We calculated the density and mean nearest-neighbour distance of 20 crystals of space group Amm2 using MACE-MPA-0 as implemented in MACE, and the results are collected in the following table.

| crystal | density (g/cm³) | mean nearest-neighbour distance (Å) |
|---|---|---|
| Sr5CaGeSnO2 | 4.492 | 2.68 |
| Zn2Be | 6.255 | 2.51 |
| CuRuBC | 8.415 | 1.89 |
| In3TlBi3Sb | 8.684 | 3.12 |
| MoSnO5 | 4.853 | 1.92 |
| NiCu4AgSn2 | 9.094 | 2.68 |
| In4SbAs2P | 5.202 | 2.65 |
| Zr2InTlO6 | 4.711 | 2.08 |
| Li12Au4SO11 | 5.468 | 1.99 |
| AlGaIn6P8 | 5.290 | 2.58 |
| ZnCd5O6 | 6.522 | 2.19 |
| SrCaSn2O6 | 5.544 | 2.14 |
| CaTiO3 | 3.753 | 1.98 |
| CrW2CN2 | 13.475 | 2.12 |
| Ga4AsN3 | 5.732 | 2.03 |
| BaCaNb2O6 | 5.535 | 2.16 |
| ZrSn2Pb3O9 | 8.253 | 2.12 |
| Sr4Ga2PN | 3.901 | 2.79 |
| SrHf2PbO6 | 8.706 | 2.17 |
| CoNi2B3 | 7.316 | 1.94 |

Comparing the density with the mean nearest-neighbour distance, we find no clear trend in this table. Although In3TlBi3Sb and SrHf2PbO6 have nearly the same density (8.684 g/cm³ and 8.706 g/cm³), their mean nearest-neighbour distances differ clearly, at 3.12 Å and 2.17 Å. Among the crystals in the table, CrW2CN2 has the highest density (13.475 g/cm³), whereas CaTiO3 has the lowest (3.753 g/cm³). The present calculations say nothing about whether all of these crystals can be made, and some have so far been described only on paper.